Below are band gap, surface energy, ionisation energy and electron affinity of 7 films with (010) faces. We calculated them with VASP 6.6.1 at the PBE level.

```
crystal        crystal structure    film  band gap (eV)  surface energy (J/m²)  ionisation energy (eV)  electron affinity (eV)
Cd3TeSeS(010)               Imm2   8.9 Å          1.153                   0.24                     5.4                    4.28
Mg3CdO4(010)                  Cm   8.4 Å          1.979                   1.08                     5.6                    3.61
Al3AsP2(010)                Imm2  11.8 Å          1.075                   0.88                     5.5                    4.40
Mg2ZnO3(010)                C2/m  13.6 Å          1.595                   1.77                     5.2                    3.56
SiCO4(010)                    Cc   3.9 Å          5.953                   0.43                     8.2                    2.21
TiO2(010)                   Pbca  13.9 Å          2.260                   0.83                     7.7                    5.48
CaV2O6(010)                 C2/m   5.5 Å          2.761                   0.30                     7.5                    4.69
```

A higher ionisation energy mostly goes with a larger band gap here. Al3AsP2(010) and Mg2ZnO3(010) go against this tendency. Al3AsP2(010) has the higher ionisation energy (5.5 eV against 5.2 eV), but its band gap is smaller (1.075 eV against 1.595 eV). Of all entries, SiCO4(010) has the largest band gap, 5.953 eV. Al3AsP2(010) has the smallest one, 1.075 eV.